The table lists outward shift of the neighbours and density of states near the Fermi level for 11 carbon vacancies, all calculated with r2SCAN in the unnamed code.

```json
[
  {"crystal": "Hf2Ta2NbC5", "crystal structure": "R3m", "defect": "C vacancy (next to 3 Hf and 3 Nb), cell of 29 atoms", "mean outward shift of neighbours (Å)": 0.122, "DOS within 0.4 eV of the Fermi level (states/eV per atom)": 0.2},
  {"crystal": "TiC", "crystal structure": "R-3m", "defect": "C vacancy, +3% biaxial strain in the (111) plane, cell of 31 atoms", "mean outward shift of neighbours (Å)": 0.097, "DOS within 0.4 eV of the Fermi level (states/eV per atom)": 0.2},
  {"crystal": "LuYB4C4", "crystal structure": "P4/m", "defect": "C vacancy, cell of 39 atoms", "mean outward shift of neighbours (Å)": 0.061, "DOS within 0.4 eV of the Fermi level (states/eV per atom)": 0.2},
  {"crystal": "Nb3CN2", "crystal structure": "P-6m2", "defect": "C vacancy, cell of 23 atoms", "mean outward shift of neighbours (Å)": 0.035, "DOS within 0.4 eV of the Fermi level (states/eV per atom)": 0.3},
  {"crystal": "Ti7TaC4", "crystal structure": "R3m", "defect": "C vacancy (next to 6 Ti), cell of 23 atoms", "mean outward shift of neighbours (Å)": 0.029, "DOS within 0.4 eV of the Fermi level (states/eV per atom)": 0.7},
  {"crystal": "Ta2NbC3", "crystal structure": "P-3m1", "defect": "C vacancy (next to 6 Ta), cell of 23 atoms", "mean outward shift of neighbours (Å)": 0.021, "DOS within 0.4 eV of the Fermi level (states/eV per atom)": 0.4},
  {"crystal": "Ti7WC4", "crystal structure": "R3m", "defect": "C vacancy (next to 5 Ti and 1 W), cell of 23 atoms", "mean outward shift of neighbours (Å)": 0.013, "DOS within 0.4 eV of the Fermi level (states/eV per atom)": 0.7},
  {"crystal": "TaNbC2", "crystal structure": "P-6m2", "defect": "C vacancy (next to 2 Nb and 3 Ta), cell of 47 atoms", "mean outward shift of neighbours (Å)": -0.018, "DOS within 0.4 eV of the Fermi level (states/eV per atom)": 0.4},
  {"crystal": "Si9GeC4", "crystal structure": "Cm", "defect": "C vacancy (site 1 of 4), cell of 41 atoms", "mean outward shift of neighbours (Å)": -0.173, "DOS within 0.4 eV of the Fermi level (states/eV per atom)": 0.1},
  {"crystal": "Ta2CN", "crystal structure": "P3m1", "defect": "C vacancy, cell of 35 atoms", "mean outward shift of neighbours (Å)": -0.222, "DOS within 0.4 eV of the Fermi level (states/eV per atom)": 0.4},
  {"crystal": "Si7Ge2SnC6", "crystal structure": "Pm", "defect": "C vacancy (site 5 of 6), cell of 31 atoms", "mean outward shift of neighbours (Å)": -0.266, "DOS within 0.4 eV of the Fermi level (states/eV per atom)": 0.1}
]
```

The largest outward shift of the neighbours in the table belongs to the C vacancy in Hf2Ta2NbC5 (0.122 Å), the smallest outward shift of the neighbours to the C vacancy in Si7Ge2SnC6 (-0.266 Å). For this set, outward shift of the neighbours shows no obvious dependence on density of states near the Fermi level.